The table lists the volume per atom and density of 11 crystals of the CsCl type, calculated with HF in VASP.

| crystal | volume per atom (Å³) | density (g/cm³) |
|---|---|---|
| ZnO | 9.4 | 7.20 |
| HfN | 11.0 | 14.57 |
| SiO | 11.7 | 3.14 |
| MgB | 12.7 | 2.30 |
| AlRu | 13.4 | 7.92 |
| SiF | 15.2 | 2.57 |
| NbSi | 16.2 | 6.19 |
| TiAl | 16.8 | 3.70 |
| HfGe | 20.0 | 10.41 |
| PbS | 26.4 | 7.54 |
| SnTe | 32.1 | 6.37 |

Within this set, the volume per atom shows no consistent dependence on the density. Mean atomic mass divided by volume per atom gives the density. When these are in u and Å³, respectively, the value in g/cm³ follows on multiplying by 1.6605. The volume per atom ranges from 9.4 Å³ for ZnO to 32.1 Å³ for SnTe.